Calculations with PBEsol in SIESTA 5.4.2 supply the density of states near the Fermi level and change in volume per atom of 15 point defects in crystals that contain copper, and the table collects the results.

| crystal | crystal structure | defect | DOS within 0.4 eV of the Fermi level (states/eV per atom) | change in volume (%) |
|---|---|---|---|---|
| ZnCuO2 | P3m1 | 25% Bi | 0.536 | 7.0 |
| Zn2GaCuSe4 | R3m | 25% Al, +1% biaxial strain in the (0001) plane | 0.306 | 4.9 |
| Al2CuAg | Pmm2 | 25% In | 0.341 | 4.0 |
| CaCuO2 | P4/mmm | 25% Ag | 0.189 | 3.8 |
| CuPd | CsCl type | 12.5% Pt | 0.802 | 2.4 |
| CuAsS | Pnma | 25% Zn | 0.136 | 2.2 |
| Cu3AsS4 | P-43m | Ag-doped, cell of 32 atoms | 0.421 | 1.7 |
| Al3Cu4Ru3 | Pm | 12.5% Pd | 0.604 | 1.7 |
| Al3Cu3AgPt5 | P2/m | 10% Au | 0.252 | 0.8 |
| CuAuSn2 | P3m1 | 5.56% Bi | 0.332 | 0.8 |
| Cu3Ge | P-6m2 | 16.7% Fe | 0.459 | 0.4 |
| CuAu5Sn6 | R-3 | 20% Zn | 0.365 | -1.0 |
| CuAu2Sn3 | Cmc2_1 | 16.7% As | 0.368 | -2.0 |
| CuSe2 | Pnnm | 12.5% S | 0.495 | -2.2 |
| TlCu2Te2 | I4/mmm | 25% Ni | 0.459 | -2.4 |

ZnCuO2 with 25% Bi stands out with a change in volume per atom of 7.0 %, the largest in the table, while the change in volume per atom of TlCu2Te2 with 25% Ni, at -2.4 %, is the smallest. Comparing the change in volume per atom with the density of states near the Fermi level across the table, we find no consistent pattern connecting them.